# Crystals that contain niobium compared by Young's modulus, maximum zone-centre phonon frequency without LO shift, volume per atom and formation energy

Here are 8 crystals that contain niobium with their Young's modulus, maximum zone-centre phonon frequency without LO shift, volume per atom and formation energy, all calculated with PET-OMAD-S in UPET.

| crystal | structure | Young's modulus (GPa) | max. phonon at Γ, no LO shift (cm⁻¹) | volume per atom (Å³) | formation energy (eV/atom) |
|---|---|---|---|---|---|
| TaNbMo2 | P4/mmm | 151.4 | 244 | 16.3 | −0.140 |
| Hf2Nb5N7 | C2/m | 360.8 | 620 | 10.8 | −1.411 |
| TaNbSi2Ge2 | Cm | 244.7 | 307 | 15.2 | −0.406 |
| Nb8In | I4/mmm | 70.9 | 197 | 18.0 | 0.029 |
| NbV2Si6 | C222 | 308.1 | 424 | 13.1 | −0.595 |
| TaNbN2 | P2/m | 337.1 | 631 | 10.5 | −1.152 |
| TaNbB2 | P4/mmm | 398.8 | 619 | 12.0 | −0.612 |
| TiNbCu4 | Amm2 | 112.6 | 261 | 13.2 | 0.019 |

I see a tendency for the Young's modulus to be lower in crystals whose formation energy is higher. Against this tendency, TaNbB2 has a higher formation energy than Hf2Nb5N7 (−0.612 eV/atom against −1.411 eV/atom) and yet a higher Young's modulus (398.8 GPa against 360.8 GPa).